## The lattice parameter a and band gap of crystals of space group Fm-3m

We calculated the lattice parameter a and band gap of 7 crystals of space group Fm-3m. The calculations used revPBE and were run in Quantum ESPRESSO. The mean atomic mass comes from the formula, not from the calculations.

```
crystal	a (Å)	mean atomic mass (u)	band gap (eV)
Ba2TiNbO6	8.2015	51	0.0
FeSn2H6	7.2860	33	0.2
Ba2ZnTeO6	8.3044	56	0.4
FePb2H6	7.4809	53	0.8
Ba2ZnMoO6	8.2357	53	2.3
Ba2HfTiO6	8.2698	60	2.4
Ba2ZnWO6	8.2530	62	3.1
```

As a tendency, the mean atomic mass is higher in crystals whose band gap is larger. Compare Ba2ZnMoO6 with Ba2ZnTeO6. The band gap is 2.3 eV for Ba2ZnMoO6 and 0.4 eV for Ba2ZnTeO6. The mean atomic mass is 53 u for Ba2ZnMoO6 and 56 u for Ba2ZnTeO6, so it is lower for the crystal with the larger band gap. The band gap is largest for Ba2ZnWO6 (3.1 eV) and smallest for Ba2TiNbO6 (0.0 eV).